## Mean nearest-neighbour distance, electron affinity and band gap of films with (100) faces

The numbers below are calculated, not measured. They give mean nearest-neighbour distance, electron affinity and band gap for 9 films with (100) faces, from PBEsol runs in VASP 6.6.1.

| crystal | crystal structure | film | mean nearest-neighbour distance (Å) | electron affinity (eV) | band gap (eV) |
|---|---|---|---|---|---|
| SiO2(100) | I4_1/amd | 5.3 Å | 1.69 | 2.9 | 3.948 |
| Li2GeO3(100) | Cmc2_1 | 14.4 Å | 1.80 | 2.5 | 3.710 |
| TiO2(100) | P4_2/mnm | 4.6 Å | 1.82 | 4.7 | 3.293 |
| GeSnO4(100) | Pmn2_1 | 9.2 Å | 1.89 | 6.2 | 0.493 |
| Zr3Sn2O10(100) | – | 9 Å, Sn at the surface | 2.08 | 5.1 | 0.523 |
| Hf2SeO3(100) | – | 10 Å, Se at the surface | 2.11 | 4.9 | 0.733 |
| Al2Ga2P3Cl3(100) | – | 10 Å, P at the surface | 2.35 | 4.2 | 1.302 |
| Cd2TeSe(100) | Pmn2_1 | 6.7 Å | 2.64 | 3.9 | 1.752 |
| AgAuTe(100) | Cmcm | 6.6 Å | 2.67 | 4.2 | 0.768 |

If you sort by electron affinity, the band gap mostly drops as you go. A larger electron affinity tends to mean a smaller band gap. Compare TiO2(100) with Al2Ga2P3Cl3(100). TiO2(100) has a larger electron affinity (4.7 eV against 4.2 eV). Its band gap, though, is larger: 3.293 eV against 1.302 eV. GeSnO4(100) has the smallest band gap here, 0.493 eV. At the other end is SiO2(100), with 3.948 eV.